The table below lists the bulk modulus, elastic constant C33, Poisson's ratio and elastic constant C44 of 17 crystals of space group R-3, calculated with PBE in VASP 6.6.1.

| crystal | bulk modulus (GPa) | C33 (GPa) | Poisson's ratio | C44 (GPa) |
|---|---|---|---|---|
| Li2TaNbO6 | 143.3 | 275.54 | 0.220 | 110.93 |
| ZnSiO3 | 181.1 | 274.68 | 0.352 | 20.16 |
| Li2NbSbO6 | 143.8 | 257.30 | 0.222 | 114.67 |
| Y2ScAlO6 | 142.7 | 229.65 | 0.271 | 59.81 |
| MgZrO3 | 143.9 | 216.12 | 0.290 | 64.55 |
| Sc2SnPbO6 | 122.3 | 202.19 | 0.300 | 45.19 |
| Li2NbBiO6 | 118.6 | 190.99 | 0.241 | 86.12 |
| CaSnO3 | 120.7 | 165.21 | 0.302 | 52.72 |
| TaPb2BiO6 | 104.1 | 144.90 | 0.321 | 49.99 |
| AlInS3 | 81.3 | 134.77 | 0.323 | 24.46 |
| NaNbO3 | 77.6 | 94.07 | 0.288 | 25.50 |
| ZnSiCl6 | 30.6 | 80.02 | 0.287 | 14.25 |
| KSbO3 | 64.7 | 78.38 | 0.288 | 21.09 |
| ZnGeCl6 | 27.2 | 70.74 | 0.279 | 14.77 |
| KBiO3 | 51.7 | 63.69 | 0.306 | 16.34 |
| ZnSnCl6 | 23.8 | 60.85 | 0.254 | 15.96 |
| ZnPbCl6 | 19.5 | 49.67 | 0.246 | 15.67 |

Among these crystals, ZnSiO3 shows the highest bulk modulus (181.1 GPa), while ZnPbCl6 shows the lowest (19.5 GPa). There is a general tendency for the bulk modulus to be higher when the elastic constant C33 is higher. Against this tendency, the bulk modulus of Li2TaNbO6 is lower than that of MgZrO3, 143.3 GPa as opposed to 143.9 GPa, even though Li2TaNbO6 has the higher elastic constant C33 of the two (275.54 GPa as opposed to 216.12 GPa). In the series ZnSiCl6 30.6 GPa, ZnGeCl6 27.2 GPa, ZnSnCl6 23.8 GPa, ZnPbCl6 19.5 GPa, where one element is replaced by the next one down in the same group, the bulk modulus falls at each step. A mean bulk modulus of 25.3 GPa is found for the 4 crystals that contain chlorine, against 115.1 GPa for all others in the table.